# Density of states near the Fermi level and change in volume per atom of tin-doped crystals

We report here the density of states near the Fermi level and change in volume per atom of 9 tin-doped crystals, each calculated with r2SCAN+rVV10 in the unnamed plane-wave code.

| crystal | crystal structure | defect | DOS within 0.4 eV of the Fermi level (states/eV per atom) | change in volume (%) |
|---|---|---|---|---|
| CoSi2 | fluorite | Sn-doped, cell of 24 atoms | 0.20 | 6.77 |
| MnAlGe | P4/nmm | Sn-doped, cell of 24 atoms | 0.36 | 2.55 |
| Pt2Si | I4/mmm | Sn-doped, cell of 24 atoms | 0.35 | 2.48 |
| TaWMo2N4 | P-6m2 | Sn-doped, cell of 32 atoms | 0.30 | 2.31 |
| Fe3Ge | Fm-3m | Sn-doped, cell of 32 atoms | 0.78 | 2.13 |
| MnGe2Te4 | R-3m | Sn-doped, cell of 28 atoms | 0.37 | 2.04 |
| MgB2 | P6/mmm | Sn-doped, cell of 72 atoms | 0.21 | 0.62 |
| Al3In | R-3m | Sn-doped, −1.5% biaxial strain in the (111) plane, cell of 36 atoms | 0.39 | -0.09 |
| ScGeSbTe4 | R3m | Sn-doped, cell of 28 atoms | 0.11 | -0.17 |

At 6.77 %, the change in volume per atom of Sn-doped CoSi2 is the largest in the table. That of Sn-doped ScGeSbTe4, -0.17 %, is the smallest. Within this set, the change in volume per atom shows no evident dependence on the density of states near the Fermi level.